For 8 crystals of space group Pmm2 that contain nitrogen, the formation energy, volume per atom and density were calculated with PBEsol using VASP 6.6.1, and the results are collected in the table. No calculation was needed for the mean atomic mass, which followed from the formula.

```
crystal     formation energy (eV/atom)  volume per atom (Å³)  density (g/cm³)  mean atomic mass (u)
AlGa3Sb3N                        -0.01                22.901            5.578                  76.9
AlIn5As4N2                       -0.10                22.057            5.827                  77.4
AlGa3As3N                        -0.30                19.080            5.167                  59.4
AlGa3P3N                         -0.43                17.397            4.093                  42.9
Ga2In2AsN3                       -0.07                15.780            6.393                  60.8
GaBAsN                           -0.12                13.409            5.247                  42.4
HfW3C2N2                         -0.38                10.603           15.309                  97.8
CrMo7N8                          -0.63                 9.588            9.046                  52.2
```

The highest formation energy in the table was found for AlGa3Sb3N (-0.01 eV/atom), the lowest formation energy for CrMo7N8 (-0.63 eV/atom). Crystals with a larger volume per atom mostly had a higher formation energy as well. Comparing AlGa3As3N with Ga2In2AsN3 went against the tendency: the volume per atom of AlGa3As3N was larger (19.080 Å³ against 15.780 Å³), yet its formation energy was lower (-0.30 eV/atom against -0.07 eV/atom).